Distance to the site's neighbours, maximum atomic spin moment and gap between filled and empty levels for a set of point defects in crystals that contain oxygen

For 9 point defects in crystals that contain oxygen, the table gives the distance to the site's neighbours, maximum atomic spin moment and gap between filled and empty levels. The calculations used SOGGA as implemented in VASP.

```
crystal,crystal structure,defect,mean distance to neighbours (Å),max. spin moment of an atom (μB),gap between filled and empty levels (eV)
SrTiO3,I4/mcm,"C-doped, cell of 40 atoms",2.0540,0.673,0.66
TiO2,P4_2/mnm,"Cr-doped, cell of 24 atoms",1.9087,1.878,0.00
NiO,R-3m,"Pb-doped, cell of 28 atoms",2.3829,1.292,0.07
MgMoO4,P2/c,"Ta-doped, cell of 24 atoms",1.9216,0.140,0.00
HfSiO4,I4_1/amd,25% V,2.1075,0.996,0.44
Cu2GeO4,I4_1/amd,"Si-doped, cell of 28 atoms",1.6565,0.561,0.00
HfO2,P4_2/nmc,12.5% W,2.0124,1.508,0.86
MgO2,Pa-3,"Br-doped, cell of 48 atoms",2.1857,0.463,1.07
Ba2SnO4,I4/mmm,"V-doped, cell of 35 atoms",1.9577,0.926,0.35
```

The distance to the site's neighbours is largest for Pb-doped NiO and smallest for Si-doped Cu2GeO4. The distance to the site's neighbours tends to be larger in crystals whose gap between filled and empty levels is larger. For HfO2 with 12.5% W and Pb-doped NiO the order is not as expected. HfO2 with 12.5% W has a larger gap between filled and empty levels (0.86 eV against 0.07 eV) and a smaller distance to the site's neighbours (2.0124 Å against 2.3829 Å).